**Calculated mean nearest-neighbour distance and elastic constant C11 for crystals of two elements**

Below are 13 crystals of two elements, each with its mean nearest-neighbour distance and elastic constant C11 as calculated with optPBE-vdW in VASP 6.6.1.

| crystal | mean nearest-neighbour distance (Å) | C11 (GPa) |
|---|---|---|
| VN (rock salt) | 2.07 | 615 |
| TiN (rock salt) | 2.13 | 566 |
| Mn2Al (I4/mmm) | 2.42 | 347 |
| BeO (rock salt) | 1.83 | 287 |
| MnAl2 (P4/mmm) | 2.51 | 222 |
| MnGa2 (P4/mmm) | 2.52 | 205 |
| CdO (rock salt) | 2.40 | 188 |
| SrO (rock salt) | 2.60 | 173 |
| Ge3C (P-4m2) | 2.20 | 164 |
| PbO (rock salt) | 2.64 | 157 |
| BaO (rock salt) | 2.79 | 124 |
| CO2 (P4_2/mnm) | 1.18 | 10 |
| CO (P2_13) | 1.14 | 5 |

Between the elastic constant C11 and the mean nearest-neighbour distance there is no clear pattern here. The elastic constant C11 ranges from 5 GPa for CO up to 615 GPa for VN.